**Young's modulus, elastic constant C13 and density across crystals of space group P-3m1**

The table below lists Young's modulus, elastic constant C13 and density for 8 crystals of space group P-3m1, all calculated with MACE-MPA-0 in MACE.

| crystal | Young's modulus (GPa) | C13 (GPa) | density (g/cm³) |
|---|---|---|---|
| MnCdTe2 | 33.2 | 38 | 6.5 |
| TiAl2Ru3 | 295.0 | 140 | 8.0 |
| YInCu2O4 | 92.8 | 88 | 5.4 |
| Hf5TiC2N4 | 399.1 | 173 | 12.2 |
| TaNbC | 277.0 | 172 | 11.4 |
| YScAl2O6 | 221.3 | 138 | 4.2 |
| Ge3Se2S | 84.1 | 52 | 5.2 |
| Gd2SeO2 | 142.1 | 76 | 7.8 |

The density of Hf5TiC2N4 is highest in the table at 12.2 g/cm³, while that of YScAl2O6 is lowest at 4.2 g/cm³. There is a general tendency for a higher density to come with a higher Young's modulus. MnCdTe2 and YScAl2O6 don't fit this. The density of MnCdTe2 is higher (6.5 g/cm³ vs. 4.2 g/cm³), but its Young's modulus of 33.2 GPa is lower than the 221.3 GPa of YScAl2O6.